The table lists the density of states near the Fermi level and lattice parameter c of 7 crystals of space group F222 that contain molybdenum, calculated with PBE in VASP.

```
crystal     DOS within 0.2 eV of the Fermi level (states/eV per atom)  c (Å)
VMoSi2Ge2                                                       0.582   8.59
TiAl4Mo                                                         0.939   9.13
Al4WMo                                                          0.454   8.97
NbAl4Mo                                                         0.831   9.13
NbMoSi2Ge2                                                      0.475   8.74
TiMoSi2Ge2                                                      0.473   8.65
TiMoSi4                                                         0.361   8.56
```

Of the crystals, 4 contain silicon. Their mean lattice parameter c is 8.63 Å, compared with 9.08 Å for the remainder. The density of states near the Fermi level and the lattice parameter c tend to rise together: a higher density of states near the Fermi level usually goes with a larger lattice parameter c. The tendency does not hold for VMoSi2Ge2 and Al4WMo. Although the density of states near the Fermi level of VMoSi2Ge2, 0.582 states/eV per atom, is higher than that of Al4WMo, 0.454 states/eV per atom, its lattice parameter c of 8.59 Å is smaller than the 8.97 Å of Al4WMo.